## Calculated change in volume per atom and distance to the site's neighbours of arsenic-doped crystals that contain sulfur

We collect here the change in volume per atom and distance to the site's neighbours of 13 arsenic-doped crystals that contain sulfur. LDA calculations in CP2K provide every value.

| crystal | crystal structure | defect | change in volume (%) | mean distance to neighbours (Å) |
|---|---|---|---|---|
| Pb4Se3S | R-3m | As-doped, cell of 32 atoms | -0.831 | 2.909 |
| ZnS | zinc blende | As-doped, cell of 32 atoms | 0.874 | 2.352 |
| TiMoS4 | P-6m2 | As-doped, cell of 24 atoms | -0.326 | 2.535 |
| MoSeS | P-3m1 | As-doped, cell of 36 atoms | -0.217 | 2.509 |
| GeSb2Te3S | R3m | As-doped, cell of 28 atoms | -1.248 | 2.983 |
| In2SeS | R3m | As-doped, cell of 32 atoms | 0.315 | 2.569 |
| MoS2 | P6_3/mmc | As-doped, cell of 24 atoms | -0.350 | 2.506 |
| SnS2 | Fd-3m | As-doped, cell of 24 atoms | 0.433 | 2.685 |
| Mo2TeSeS2 | P3m1 | As-doped, cell of 24 atoms | -1.170 | 2.528 |
| Ti2Se3S | P3m1 | As-doped, cell of 24 atoms | -1.134 | 2.530 |
| ZrSnS4 | P2/m | As-doped, cell of 24 atoms | 0.448 | 2.796 |
| Sn2TeS3 | R-3m | As-doped, cell of 24 atoms | 1.015 | 2.733 |
| Bi2Te2S | R-3m | As-doped, cell of 35 atoms | -1.563 | 2.790 |

Knowing the change in volume per atom of a crystal here tells little about its distance to the site's neighbours. At the top of the range in distance to the site's neighbours stands As-doped GeSb2Te3S with 2.983 Å. At the bottom stands As-doped ZnS with 2.352 Å.